Calculated minimum direct gaps for crystals that contain fluorine

The minimum direct gaps of 6 crystals that contain fluorine are tabulated below. I obtained them from calculations with AM05, carried out in VASP 6.6.1. Structural relaxation was done separately, with PBEsol, before the calculations reported here. The mean atomic mass in the table is not a calculated result. It follows directly from the chemical formula.

```
crystal             mean atomic mass (u)  minimum direct gap (eV)
Zr3PbO4F6 (Fm-3m)                     47                    3.483
Rb4TaGaF12 (P-3m1)                    46                    4.171
K2NaBiF6 (P4/mmm)                     42                    3.351
Rb4NbGaF12 (P-3m1)                    41                    3.333
Rb4VGaF12 (P-3m1)                     38                    1.167
PdF4 (I4_1md)                         36                    0.781
```

Of all entries, Rb4TaGaF12 shows the largest minimum direct gap (4.171 eV), while PdF4 shows the smallest minimum direct gap (0.781 eV). Crystals with a higher mean atomic mass tend to have a larger minimum direct gap as well, though not in every case.

An example against the trend: Zr3PbO4F6 has a higher mean atomic mass than Rb4TaGaF12, 47 u compared with 46 u, and still a smaller minimum direct gap, 3.483 eV compared with 4.171 eV. The series Rb4VGaF12 1.167 eV, Rb4NbGaF12 3.333 eV, Rb4TaGaF12 4.171 eV changes one element down a group of the periodic table, and each step raises the minimum direct gap.